# Surface energy and band gap in films that contain tin

What follows is a table of surface energy and band gap for 8 films that contain tin, all of it calculated with optB88-vdW in SIESTA 5.4.2.

```
crystal       crystal structure    film  surface energy (J/m²)  band gap (eV)
Ni3Sn4(110)                C2/m  11.4 Å                  1.227           0.00
Ag3Sn(001)                 Pmmn  15.8 Å                  0.835           0.00
SnSb(100)                 I-4m2   9.1 Å                  0.459           0.00
Mg2Sn(111)         antifluorite  15.6 Å                  0.587           0.15
CdSnP2(110)               I-42d   6.3 Å                  0.761           0.57
Cd2SnO4(010)               Pbam   5.1 Å                  1.180           0.82
ZrSnS4(110)                Imma  10.3 Å                  0.518           0.92
CdSnO3(100)                C2/m   5.8 Å                  0.814           1.00
```

Knowing the surface energy of a crystal in this table does not help much in guessing its band gap. On average, the band gap is 0.80 eV for the 3 crystals that contain cadmium and 0.21 eV for the rest.